Calculated mean nearest-neighbour distance and band gap of crystals with the rock-salt structure

We calculated the mean nearest-neighbour distance and band gap of 10 crystals with the rock-salt structure with r2SCAN+D4, running VASP 6.6.1, and the values are set out in the table below.

```
crystal  mean nearest-neighbour distance (Å)  band gap (eV)
GdBi                                   3.181           0.00
LaBi                                   3.320           0.00
BaSe                                   3.313           2.37
RbBr                                   3.450           4.92
NaBr                                   2.946           5.10
KBr                                    3.290           5.11
RbCl                                   3.295           5.59
MgO                                    2.092           5.80
RbF                                    2.812           6.39
NaF                                    2.282           7.44
```

Crystals with a larger mean nearest-neighbour distance tended to have a smaller band gap. One exception was RbBr: its mean nearest-neighbour distance was larger than that of GdBi (3.450 Å against 3.181 Å), yet its band gap, 4.92 eV, was larger than the 0.00 eV of GdBi.